**Data on band gap and electron affinity for films that contain aluminium**

Values of band gap and electron affinity are given for 19 films that contain aluminium. All were calculated with HSE06 in VASP. Structures: relaxed with r2SCAN prior to the calculations reported here.

```
crystal            crystal structure    film  band gap (eV)  electron affinity (eV)
Al3InN4(010)                      Cm   6.4 Å           2.90                    3.36
AlIn2Sb3(100)                  I-4m2   6.8 Å           0.67                    4.39
AlGa2SbAs2(11-20)               P3m1   6.2 Å           0.81                    4.62
Al3Ga2Sb5(11-20)                 R3m   6.5 Å           0.60                    4.60
AlSb(110)                zinc blende   8.7 Å           1.41                    3.91
YAl2GaN4(010)                   C2/m   6.1 Å           2.09                    2.31
ScAlN2(11-20)                    R3m  11.5 Å           2.89                    1.86
Al5As3P2(100)                  I-4m2   4.0 Å           2.83                    3.41
AlP(110)                 zinc blende  17.4 Å           1.89                    4.28
Al2InSb3(100)                  I-4m2   6.7 Å           0.63                    4.55
Al2SbAs(11-20)                  P3m1   6.3 Å           1.26                    4.30
Al3SbAs2(11-20)                 P3m1  10.3 Å           1.24                    4.24
AlIn2SbP2(010)                  Imm2   4.3 Å           1.64                    3.25
GaAlAs2(11-20)                   R3m   4.0 Å           2.48                    3.42
Sc3AlInN5(010)                  Imm2   6.7 Å           2.07                    2.45
NbAlO4(010)                     Pbcn  11.3 Å           4.26                    3.65
Al3Sb2As(010)                   Imm2  19.1 Å           1.30                    4.04
Al2Ga3Sb4As(100)                Imm2   8.6 Å           1.21                    3.90
Al4Sb3As(11-20)                  R3m   6.4 Å           0.73                    4.74
```

The electron affinity is largest for Al4Sb3As(11-20) (4.74 eV) and smallest for ScAlN2(11-20) (1.86 eV). Where the electron affinity is larger, the band gap is mostly smaller.

The tendency does not hold in every case. Compare NbAlO4(010) and YAl2GaN4(010): the former has the larger electron affinity (3.65 eV against 2.31 eV), but its band gap is larger (4.26 eV against 2.09 eV). Averaged over the 4 crystals that contain nitrogen, the electron affinity is 2.50 eV. Over the others it is 4.09 eV.